### Computed maximum shift of a host atom and defect formation energy across point defects in crystals that contain iron

The table lists the maximum shift of a host atom and defect formation energy of 9 point defects in crystals that contain iron, calculated with PET-OMat-S in UPET 0.3.1.

| crystal | crystal structure | defect | max. shift of a host atom (Å) | defect formation energy (eV) |
|---|---|---|---|---|
| FeNi6Os | C2/m | Fe-on-Os antisite, cell of 32 atoms | 0.025 | −0.84 |
| Fe2Ni | I4/mmm | N interstitial, cell of 28 atoms | 0.105 | −0.06 |
| FeNi3 | Cu3Au type | H interstitial, cell of 33 atoms | 0.032 | 0.11 |
| AlFe | CsCl type | Al-on-Fe antisite, cell of 32 atoms | 0.117 | 1.37 |
| Fe5Co3 | Im-3m | Fe vacancy (next to 8 Fe), cell of 31 atoms | 0.063 | 1.59 |
| FeNiB2 | Amm2 | Fe vacancy, cell of 23 atoms | 0.099 | 1.67 |
| Fe6CoPt | P4/mmm | Pt vacancy, cell of 31 atoms | 0.143 | 2.31 |
| FeSi2 | P4/mmm | B interstitial, cell of 25 atoms | 0.249 | 2.71 |
| FeP2 | Pnnm | P vacancy, cell of 23 atoms | 0.315 | 3.30 |

Crystals with a larger maximum shift of a host atom tend to have a higher defect formation energy as well. The N interstitial in Fe2Ni and the Fe vacancy in Fe5Co3 run against this tendency. The N interstitial in Fe2Ni has the larger maximum shift of a host atom of the two (0.105 Å against 0.063 Å), yet its defect formation energy is lower (−0.06 eV against 1.59 eV). The maximum shift of a host atom is largest for the P vacancy in FeP2 and smallest for the Fe-on-Os antisite in FeNi6Os.

All defects are neutral. Their energies refer to atoms exchanged with the pure elements.